### Table of density of states near the Fermi level and work function for films with (100) faces

Below are the density of states near the Fermi level and work function of 11 films with (100) faces. These were computed, not measured. We used PW91 as run in VASP. Before these calculations, the structures were relaxed with PBEsol.

```json
[
  {"crystal": "NiPtSiGe(100)", "crystal structure": "Pmn2_1", "film": "7.0 Å", "DOS within 0.2 eV of the Fermi level (states/eV per atom)": 0.465, "work function (eV)": 4.8},
  {"crystal": "Mn2NiSi(100)", "crystal structure": "I-4m2", "film": "5.4 Å", "DOS within 0.2 eV of the Fermi level (states/eV per atom)": 1.123, "work function (eV)": 4.5},
  {"crystal": "CaCoNiP2(100)", "crystal structure": "I-4m2", "film": "7.7 Å", "DOS within 0.2 eV of the Fermi level (states/eV per atom)": 0.586, "work function (eV)": 3.9},
  {"crystal": "NiPtSi(100)", "crystal structure": "I-4m2", "film": "9.7 Å", "DOS within 0.2 eV of the Fermi level (states/eV per atom)": 0.426, "work function (eV)": 5.1},
  {"crystal": "PdSe2(100)", "crystal structure": "Pa-3", "film": "12.6 Å", "DOS within 0.2 eV of the Fermi level (states/eV per atom)": 0.459, "work function (eV)": 4.9},
  {"crystal": "PdPtSiGe(100)", "crystal structure": "Pmn2_1", "film": "8.9 Å", "DOS within 0.2 eV of the Fermi level (states/eV per atom)": 0.423, "work function (eV)": 4.8},
  {"crystal": "TiNiGe2(100)", "crystal structure": "Pmn2_1", "film": "7.7 Å", "DOS within 0.2 eV of the Fermi level (states/eV per atom)": 0.615, "work function (eV)": 4.3},
  {"crystal": "W3Si5Ge(100)", "crystal structure": "Fmm2", "film": "9.1 Å", "DOS within 0.2 eV of the Fermi level (states/eV per atom)": 0.548, "work function (eV)": 4.4},
  {"crystal": "ZrCo2Si2(100)", "crystal structure": "I4/mmm", "film": "5.6 Å", "DOS within 0.2 eV of the Fermi level (states/eV per atom)": 1.021, "work function (eV)": 4.5},
  {"crystal": "HfCoNiSi2(100)", "crystal structure": "I-4m2", "film": "7.4 Å", "DOS within 0.2 eV of the Fermi level (states/eV per atom)": 0.749, "work function (eV)": 4.5},
  {"crystal": "Ni3AuPd(100)", "crystal structure": "–", "film": "7 Å, Au at the surface", "DOS within 0.2 eV of the Fermi level (states/eV per atom)": 1.655, "work function (eV)": 5.1}
]
```

The density of states near the Fermi level was highest for Ni3AuPd(100) (1.655 states/eV per atom) and lowest for PdPtSiGe(100) (0.423 states/eV per atom). We looked for a link between work function and density of states near the Fermi level. The table showed none that was clear. The mean density of states near the Fermi level was 0.438 states/eV per atom for the 3 crystals that contain platinum. It was 0.845 states/eV per atom for all other crystals.